### Effective hole mass, effective electron mass and band gap for a set of crystals that contain chlorine

The following 9 crystals that contain chlorine were calculated with r2SCAN, using VASP. For each crystal the table shows the effective hole mass, effective electron mass and band gap. All structures used here were first relaxed with PBEsol.

```
crystal,hole mass (mₑ),electron mass (mₑ),band gap (eV)
Rb3Sb2Cl9 (P321),0.78,0.93,2.5
Cs3Sb2Cl9 (P321),0.86,0.92,2.4
Li5AgCl6 (P-3m1),3.62,0.81,4.0
IClO (R-3),1.17,0.68,1.3
Cs2Pb2I3Cl3 (P-4m2),0.18,0.38,1.9
SnPbSb2Cl2O4 (Amm2),1.05,0.34,2.0
In2AuCl3 (P-3m1),0.59,0.32,1.3
CsAuI2Cl (I4/mmm),0.13,0.14,0.5
Cs2Ge2I3Cl3 (P-4m2),0.05,0.12,0.5
```

If we separate out the 4 crystals that contain iodine, their mean band gap comes to 1.1 eV, against 2.4 eV for the rest. Crystals with a larger band gap mostly have a larger effective electron mass as well, though this is a tendency and not a strict rule. The trend does not hold for SnPbSb2Cl2O4 and IClO. The band gap is 2.0 eV for SnPbSb2Cl2O4 and 1.3 eV for IClO, while the effective electron mass is 0.34 mₑ and 0.68 mₑ respectively, so the effective electron mass of SnPbSb2Cl2O4 is smaller.